Sheets that contain zinc: calculated layer spacing and energy above the bulk

For 6 sheets that contain zinc, the layer spacing and energy above the bulk were calculated with PET-OMat-S+D3(BJ), using UPET 0.3.1, and are summarised in the table.

\begin{tabular}{lrrr}
\hline
crystal & form & layer spacing (Å) & energy above the bulk (J/m²) \\
\hline
ZnSnSe2 & 4 layers & 7.8099 & 0.4 \\
Zn2PBr & 4 layers & 6.7902 & 0.3 \\
TiZnSb2 & 4 layers & 6.6914 & 0.6 \\
ZnPS3 & 2 layers & 6.4426 & 0.3 \\
Mg2ZnCl6 & 2 layers & 5.8607 & 0.2 \\
ZnCl2 & 2 layers & 5.8496 & 0.2 \\
\hline
\end{tabular}

- At the ends of the range of the layer spacing stand ZnSnSe2 (7.8099 Å) and ZnCl2 (5.8496 Å).
- Crystals with a higher energy above the bulk tend to have a larger layer spacing as well, though not without exceptions.
- An exception is seen for TiZnSb2 and ZnSnSe2: TiZnSb2 has the higher energy above the bulk of the two (0.6 J/m² against 0.4 J/m²), yet its layer spacing is smaller (6.6914 Å against 7.8099 Å).